Below, the change in volume per atom and gap between filled and empty levels are listed for 14 point defects in crystals that contain oxygen. These values were obtained from calculations with HSE06 in the unnamed plane-wave code.

| crystal | crystal structure | defect | change in volume (%) | gap between filled and empty levels (eV) |
|---|---|---|---|---|
| TiO2 | I4_1/amd | Bi-doped, cell of 30 atoms | 4.753 | 0.90 |
| Sr2TiO4 | I4/mmm | 5% Se | 4.448 | 2.88 |
| MgO | rock salt | Te-doped, cell of 54 atoms | 4.396 | 2.64 |
| ZnAl2O4 | spinel | 25% Se | 3.737 | 3.32 |
| SrAl4O7 | C2/c | P-doped, cell of 24 atoms | 3.696 | 1.85 |
| InCuO2 | R-3m | 6.25% S | 3.517 | 1.70 |
| BaZn2O3 | Immm | 10% In | 3.068 | 0.00 |
| MgAl2O4 | Cmcm | S-doped, cell of 70 atoms | 2.517 | 5.51 |
| CaTa4O11 | P6_322 | Hf-doped, cell of 32 atoms | 2.117 | 1.93 |
| Ba2LaRuO6 | P-1 | Cl-doped, cell of 40 atoms | 1.922 | 1.04 |
| MgTi2O5 | Cmcm | Zr-doped, cell of 48 atoms | 1.507 | 4.61 |
| SnO2 | P4_2/mnm | Ta-doped, cell of 24 atoms | 1.125 | 0.00 |
| Sr3SiO | Imma | Sn-doped, cell of 40 atoms | 0.856 | 0.55 |
| BaO | NiAs type | Ca-doped, cell of 36 atoms | -1.716 | 3.84 |

The largest change in volume per atom in the table is found for Bi-doped TiO2 (4.753 %), and the smallest for Ca-doped BaO (-1.716 %). When the crystals are compared by change in volume per atom and by gap between filled and empty levels, no clear connection between the two is found. The mean change in volume per atom is 1.091 % among the 3 crystals that contain barium and 2.970 % among the others.